# Computed density of states near the Fermi level and work function of sheets that contain tellurium

The table below lists density of states near the Fermi level and work function for 6 sheets that contain tellurium, all calculated with optB88-vdW in CP2K. The crystal structures had been relaxed beforehand with PBE+D3(BJ).

```
crystal                   form  DOS within 0.2 eV of the Fermi level (states/eV per atom)  work function (eV)
TaTe2             single layer                                                       0.69               3.870
ZrTiPTe2          single layer                                                       0.47               5.085
ZrTe2     parallel, Te over Zr                                                       0.30               5.014
WMoTe4            single layer                                                       0.19               4.570
WTe2              single layer                                                       0.16               3.819
HfTeS2                2 layers                                                       0.12               4.760
```

We could not find any clear link between density of states near the Fermi level and work function in these results. ZrTiPTe2 comes out on top for work function with 5.085 eV, while WTe2 sits at the bottom with 3.819 eV.